### Calculated mean nearest-neighbour distance, elastic constant C11, bulk modulus and shear modulus for crystals of space group P3_121

This table lists the mean nearest-neighbour distance, elastic constant C11, bulk modulus and shear modulus of 6 crystals of space group P3_121. All values were calculated with r2SCAN in VASP.

```
crystal	mean nearest-neighbour distance (Å)	C11 (GPa)	bulk modulus (GPa)	shear modulus (GPa)
GeS2	2.23	46.95	32	16.4
Te	2.83	20.79	16	11.4
GeO2	1.76	64.09	44	26.1
S	2.06	7.91	12	6.5
HgSe	2.52	27.61	16	10.7
HgTe	2.72	25.34	14	9.8
```

Compare the bulk modulus with the shear modulus. On the whole, a higher bulk modulus comes with a higher shear modulus. The highest bulk modulus belongs to GeO2 (44 GPa). The lowest bulk modulus belongs to S (12 GPa).